**Overview of maximum shift of a host atom and outward shift of the neighbours in point defects in crystals that contain aluminium**

Below are the maximum shift of a host atom and outward shift of the neighbours of 14 point defects in crystals that contain aluminium. All values come from SevenNet-l3i5 calculations run in SevenNet 0.13.0.

```
crystal      crystal structure                                                                               defect  max. shift of a host atom (Å)  mean outward shift of neighbours (Å)
Al4PN3                      Pm  Al vacancy (site 4 of 4), +1.5% biaxial strain in the (001) plane, cell of 31 atoms                           0.51                                 0.446
GaAlN2                    P3m1                                                         Al vacancy, cell of 35 atoms                           0.25                                 0.238
Al3Ga2InN6                P3m1                                    In-on-Ga antisite (site 2 of 2), cell of 36 atoms                           0.15                                 0.149
AlB5N6                    P31m                                            N vacancy (site 3 of 3), cell of 35 atoms                           0.50                                 0.090
AlF3                      R-3c                                                          F vacancy, cell of 31 atoms                           0.10                                 0.074
AlGa3P4                   P3m1                                                  Ga-on-Al antisite, cell of 32 atoms                           0.02                                 0.015
AlBN2                       Cm  Al vacancy (5-fold site), −0.5% biaxial strain in the (001) plane, cell of 31 atoms                           0.59                                 0.006
Al3Ga2As5                  R3m                                    Al-on-Ga antisite (site 1 of 2), cell of 30 atoms                           0.01                                -0.007
VAlFe2                 Heusler                                                   V-on-Al antisite, cell of 32 atoms                           0.04                                -0.017
Li2Al3AgO6                C2/m                                            O vacancy (site 3 of 3), cell of 35 atoms                           0.21                                -0.079
Al2Ga2SbAs3               Amm2                                           As vacancy (site 2 of 2), cell of 47 atoms                           0.60                                -0.181
Al2In2AsP3                 R3m                                  Al vacancy (next to 3 As and 1 P), cell of 31 atoms                           0.25                                -0.244
Ga3AlAs4                    Cm                                           Ga vacancy (site 1 of 3), cell of 31 atoms                           0.29                                -0.265
YAlO3                     Imma                                                   Al-on-Y antisite, cell of 40 atoms                           0.54                                -0.292
```

Of the crystals in the table, the Al vacancy in Al4PN3 has the largest outward shift of the neighbours, at 0.446 Å, and the Al-on-Y antisite in YAlO3 has the smallest outward shift of the neighbours, at -0.292 Å. Knowing the outward shift of the neighbours of a crystal here says little about its maximum shift of a host atom. Of the crystals listed, 5 contain nitrogen. Their mean outward shift of the neighbours is 0.186 Å, while the others average -0.111 Å.